# Point defects in crystals that contain oxygen: distance to the site's neighbours and change in volume per atom

Calculations with SevenNet-0 in SevenNet 0.13.0 gave the distance to the site's neighbours and change in volume per atom of the 17 point defects in crystals that contain oxygen listed here.

| crystal | crystal structure | defect | mean distance to neighbours (Å) | change in volume (%) |
|---|---|---|---|---|
| CaHClO | P6_3mc | 25% P | 1.465 | 14.57 |
| ZnCdO2 | R3m | 25% P | 2.388 | 12.08 |
| GaInO3 | P6_3/mmc | 16.7% F | 2.440 | 9.06 |
| TiGa4O8 | C2/m | Br-doped, cell of 26 atoms | 2.578 | 9.02 |
| Sr2TiSnO6 | I4/m | Bi-doped, cell of 40 atoms | 2.196 | 4.02 |
| Al2O3 | C2/m | Ge-doped, cell of 30 atoms | 2.014 | 2.22 |
| NbGaO4 | C2/m | Sn-doped, cell of 36 atoms | 2.083 | 2.05 |
| ZrTiNO | R3m | 25% Nb | 2.252 | 2.00 |
| YScSi2O7 | C2 | 7.14% N | 1.711 | 1.31 |
| AlGa2InO6 | R3 | Zn-doped, cell of 40 atoms | 2.146 | 1.26 |
| LiTaO3 | R3c | Zr-doped, cell of 40 atoms | 2.112 | 1.19 |
| CsGaRe2O6 | P4/mmm | 16.7% N | 1.903 | 0.65 |
| Mg3CdO4 | P4/mmm | Fe-doped, −2% biaxial strain in the (001) plane, cell of 32 atoms | 2.276 | 0.19 |
| HfSiGeSnO8 | Imm2 | Sb-doped, cell of 48 atoms | 2.055 | 0.03 |
| MnN2O6 | Pa-3 | Fe-doped, cell of 36 atoms | 2.179 | -0.38 |
| BaSnO3 | cubic perovskite | Ge-doped, cell of 40 atoms | 1.992 | -1.82 |
| BiVO4 | I4_1/a | Sn-doped, cell of 24 atoms | 2.316 | -3.44 |

The calculated change in volume per atom was largest for CaHClO with 25% P (14.57 %) and smallest for Sn-doped BiVO4 (-3.44 %). The change in volume per atom showed no clear dependence on distance to the site's neighbours across the table.